For 8 films with (100) faces I calculated the mean nearest-neighbour distance and surface energy with CHGNet 0.3.0, using the chgnet package, and collected the results below.

```
crystal,crystal structure,film,mean nearest-neighbour distance (Å),surface energy (J/m²)
Rb2SiI5Br(100),I4mm,15.8 Å,2.8896,0.02
Y3Ru(100),Pnma,3.6 Å,2.7909,1.03
GaIn4As5(100),Imm2,8.6 Å,2.5596,0.16
In3AsP2(100),Imm2,6.3 Å,2.5364,0.19
Zn4CdSe5(100),I-4m2,8.1 Å,2.4582,0.22
ZrHfO4(100),Cmmm,13.7 Å,2.0297,0.82
TaNbO5(100),Pmn2_1,3.9 Å,1.8668,0.44
BiVO4(100),P4/nbm,8.4 Å,1.8597,0.18
```

I don't see any clear relation between mean nearest-neighbour distance and surface energy in this table.